Computed values for crystals of space group C2/m: effective electron mass and bulk modulus

The table below gives the effective electron mass and bulk modulus of 12 crystals of space group C2/m, calculated with PBE in VASP.

```
crystal       electron mass (mₑ)  bulk modulus (GPa)
Li2AlGaO4                  0.460                 132
YSc2AlN4                   0.290                 185
Ca4TeCI2                   0.493                  27
LiAg3Cl4                   0.312                  38
Zr3GeO8                    0.621                 193
MgTiO3                     3.002                 114
AlGaO3                     0.306                 169
Na3Li2Cl5                  0.428                  26
Cd2Sn3O8                   0.208                 103
MgHfO3                     0.424                  96
Sr4MgZnB4O12               0.495                  95
AlInCu2O4                  0.503                 139
```

At 3.002 mₑ, the effective electron mass of MgTiO3 is the largest in the table. The effective electron mass of Cd2Sn3O8, at 0.208 mₑ, is the smallest. There is no evident connection here between effective electron mass and bulk modulus. The mean effective electron mass is 1.307 mₑ for the 3 crystals that contain magnesium and 0.402 mₑ for the remainder.